Computed density, volume per atom and minimum direct gap for crystals of two elements

The table gives the density, volume per atom and minimum direct gap calculated for 14 crystals of two elements. The calculations were performed with SIESTA 5.4.2 at the PBEsol+D3 level.

\begin{tabular}{lrrr}
\hline
crystal & density (g/cm³) & volume per atom (Å³) & minimum direct gap (eV) \\
\hline
CdSe (wurtzite) & 5.763 & 27.6 & 0.789 \\
InS (C2/m) & 5.528 & 22.1 & 1.229 \\
GeO2 (P3\_121) & 4.473 & 12.9 & 3.073 \\
Li3Sb (Fm-3m) & 3.574 & 16.6 & 2.615 \\
ZnO2 (Pa-3) & 5.659 & 9.5 & 2.434 \\
Cu2Se (Pn-3m) & 5.095 & 22.4 & 1.715 \\
Li2Te (antifluorite) & 3.587 & 21.8 & 3.292 \\
CaC2 (I4/mmm) & 2.311 & 15.4 & 2.044 \\
Al2O3 (C2/m) & 3.621 & 9.4 & 4.856 \\
Al2O3 (R-3) & 3.790 & 8.9 & 5.831 \\
Si3N4 (P6\_3/m) & 3.180 & 10.5 & 4.248 \\
In2O3 (R-3c) & 7.173 & 12.9 & 1.070 \\
CO2 (C2/c) & 3.234 & 7.5 & 6.991 \\
NaO (P-62m) & 2.691 & 12.0 & 2.295 \\
\hline
\end{tabular}

- A larger minimum direct gap is generally accompanied by a smaller volume per atom, although the trend is not strict.
- An exception is found for Li2Te and NaO. The minimum direct gap of Li2Te is larger (3.292 eV against 2.295 eV), yet its volume per atom is larger (21.8 Å³ against 12.0 Å³).
- The trend is not followed by Li3Sb and In2O3 either. With 2.615 eV, Li3Sb has the larger minimum direct gap of the two (compared with 1.070 eV for In2O3), but its volume per atom of 16.6 Å³ is larger than that of In2O3, 12.9 Å³.
- Averaged over the 7 crystals that contain oxygen, the volume per atom is 10.4 Å³. For the rest of the table, the average is 19.5 Å³.